Density and mean nearest-neighbour distance in crystals that contain nickel

I ran MEAM calculations in LAMMPS on 12 crystals that contain nickel to get their density and mean nearest-neighbour distance. The table gives the results. The column with mean atomic mass is taken from the formula, not from any calculation.

| crystal | density (g/cm³) | mean atomic mass (u) | mean nearest-neighbour distance (Å) |
|---|---|---|---|
| AlNi (Pmmn) | 5.8 | 43 | 2.466 |
| Al5CoNi4 (P4/mmm) | 6.0 | 43 | 2.479 |
| Fe9Co5Ni2 (P4/mmm) | 8.2 | 57 | 2.461 |
| Fe3CoNi2 (P4/mmm) | 8.3 | 57 | 2.474 |
| FeCoNi (C2/m) | 8.5 | 58 | 2.505 |
| MnCoNi2 (F-43m) | 8.5 | 58 | 2.447 |
| CrFe2CoNi8 (P4/mmm) | 8.6 | 58 | 2.505 |
| Fe3CoNi8 (Pmmm) | 8.6 | 58 | 2.508 |
| NiCu (Cmmm) | 8.9 | 61 | 2.467 |
| Ni2Pt (Immm) | 14.1 | 104 | 2.565 |
| NiPt (P4/mmm) | 16.2 | 127 | 2.622 |
| NiPt3 (Cu3Au type) | 19.0 | 161 | 2.710 |

Where the mean nearest-neighbour distance is larger, the density tends to be higher too, with some exceptions. Al5CoNi4 does not fit this: its mean nearest-neighbour distance is larger than that of MnCoNi2 (2.479 Å against 2.447 Å), yet its density is lower (6.0 g/cm³ against 8.5 g/cm³). In this set the mean nearest-neighbour distance is smallest for MnCoNi2 (2.447 Å) and largest for NiPt3 (2.710 Å).